Crystals that contain selenium: density and mean nearest-neighbour distance

Below are rVV10 results for 9 crystals that contain selenium. The calculations were run in VASP and give the density and mean nearest-neighbour distance of each crystal.

```
crystal    structure  density (g/cm³)  mean nearest-neighbour distance (Å)
Pt4SeS3O4       P3m1              9.3                                2.265
SiSeS           P3m1              3.8                                2.414
InCuSe          Pma2              5.8                                2.506
NbMoSe3S        P3m1              5.9                                2.565
Sc2GeSe4         R3m              4.5                                2.664
MoTeSe         P-6m2              7.0                                2.676
ZrWTe2Se2       P3m1              7.2                                2.729
WSnSe2S2       P-6m2              6.5                                2.787
SnSe            Pnma              5.7                                2.823
```

The data give no sign of a systematic connection between mean nearest-neighbour distance and density. Sc2GeSe4 and MoTeSe are almost equal in mean nearest-neighbour distance. They are far apart in density: 4.5 g/cm³ against 7.0 g/cm³. Their values of mean nearest-neighbour distance are 2.664 Å and 2.676 Å. Of all crystals listed, SnSe has the largest mean nearest-neighbour distance (2.823 Å). Pt4SeS3O4 has the smallest mean nearest-neighbour distance (2.265 Å).

Some of these crystals exist only on paper. Calculations of this kind do not show whether all of them can be made.